### Results for crystals that contain germanium: effective electron mass, band gap and formation energy

Below are calculated values of effective electron mass, band gap and formation energy for 12 crystals that contain germanium. All calculations used PBE+D3 in SIESTA. Band gaps calculated with PBE+D3 are usually smaller than measured ones. Calculations of this kind say nothing about whether each crystal can be made, and some of these crystals exist only on paper.

```
crystal          structure  electron mass (mₑ)  band gap (eV)  formation energy (eV/atom)
SiGe3As4O2              P1               0.272          0.451                       -0.44
Ge2As2O             Cmc2_1               0.273          0.452                       -0.35
SiGeAs2O              P2_1               0.312          0.596                       -0.52
ZnBeGe2As2P2            C2               0.206          0.661                       -0.17
Si3GeAs4O2              P1               0.322          0.688                       -0.60
BeGeAsP         I2_12_12_1               0.330          0.754                       -0.21
CaMgGe        half-Heusler               0.379          0.881                       -0.55
SiGe2SnO8               P2               0.216          1.571                       -1.82
Li2CdGeO4           C222_1               0.403          2.398                       -1.79
Li4Cd2SiGeO8            C2               0.440          2.596                       -2.00
Mg2SiGeN4               Pc               0.289          3.295                       -1.07
MgZnSiGeO6              R3               0.322          3.309                       -2.30
```

As a rule, the formation energy is lower for the crystals whose band gap is larger. ZnBeGe2As2P2 departs from the tendency relative to SiGe3As4O2: a larger band gap (0.661 eV against 0.451 eV) with a higher formation energy (-0.17 eV/atom against -0.44 eV/atom).